What follows are 11 crystals that contain arsenic with their mean nearest-neighbour distance, formation energy and Poisson's ratio. Every value comes from our own r2SCAN calculations in VASP.

| crystal | mean nearest-neighbour distance (Å) | formation energy (eV/atom) | Poisson's ratio |
|---|---|---|---|
| Ga4SbAs3 (Pmm2) | 2.4791 | −0.3768 | 0.2325 |
| AlGa5As6 (P3m1) | 2.4535 | −0.4852 | 0.2352 |
| Al2Ga2SbAs3 (Cmm2) | 2.4935 | −0.4347 | 0.2445 |
| GaAlAs2 (P3m1) | 2.4535 | −0.5331 | 0.2476 |
| Ga2CdSnAs4 (I-42m) | 2.5173 | −0.3064 | 0.2690 |
| AlInSbAs (Pm) | 2.5848 | −0.3296 | 0.2713 |
| In3SbAsP (Cm) | 2.6220 | −0.3121 | 0.2827 |
| InAs (zinc blende) | 2.6456 | −0.3946 | 0.2850 |
| Th2AsPTe2 (P-4m2) | 3.0821 | −1.3502 | 0.2926 |
| Y4As2S3 (P-6m2) | 2.7486 | −1.9052 | 0.2928 |
| Al6Sb5As (P-62m) | 2.7341 | −0.0234 | 0.3582 |

The highest formation energy belongs to Al6Sb5As, with −0.0234 eV/atom, and the lowest formation energy to Y4As2S3, with −1.9052 eV/atom. As far as this table goes, the formation energy and the mean nearest-neighbour distance are not related in any obvious way. Averaged over the 5 crystals that contain antimony, the formation energy is −0.2953 eV/atom, compared with −0.8291 eV/atom for the remaining ones.